Calculated formation energy, degree of spin polarisation near the Fermi level, volume per atom and maximum atomic spin moment of crystals that contain cobalt

For 7 crystals that contain cobalt, the formation energy, degree of spin polarisation near the Fermi level, volume per atom and maximum atomic spin moment were computed at the WC level with Quantum ESPRESSO 7.5. The results are collected in the table.

\begin{tabular}{lrrrrr}
\hline
crystal & structure & formation energy (eV/atom) & degree of spin polarisation (\%) & volume per atom (Å³) & max. spin moment of an atom (μB) \\
\hline
Al3Co4Ge & Pmmm & -0.4722 & 47 & 11.384 & 0.44 \\
AlCoCuIr & F-43m & -0.2393 & 66 & 12.280 & 0.96 \\
ZrCo2Sn & Heusler & -0.3949 & 55 & 14.973 & 1.08 \\
AlCo2Cu & P-6m2 & 0.0243 & 56 & 11.396 & 1.20 \\
AlCoAgIr & F-43m & 0.0267 & 71 & 13.773 & 1.21 \\
AlCoNiIr & F-43m & -0.2825 & 59 & 12.126 & 1.31 \\
CoNi2 & CdI2 type & -0.0044 & 73 & 10.431 & 1.76 \\
\hline
\end{tabular}

Of all entries, the volume per atom is largest for ZrCo2Sn (14.973 Å³) and smallest for CoNi2 (10.431 Å³). No clear relation between the maximum atomic spin moment and the volume per atom is apparent in this table. The volume per atom is 11.396 Å³ for AlCo2Cu and 13.773 Å³ for AlCoAgIr, a clear difference, even though the maximum atomic spin moment is almost the same (1.20 μB and 1.21 μB).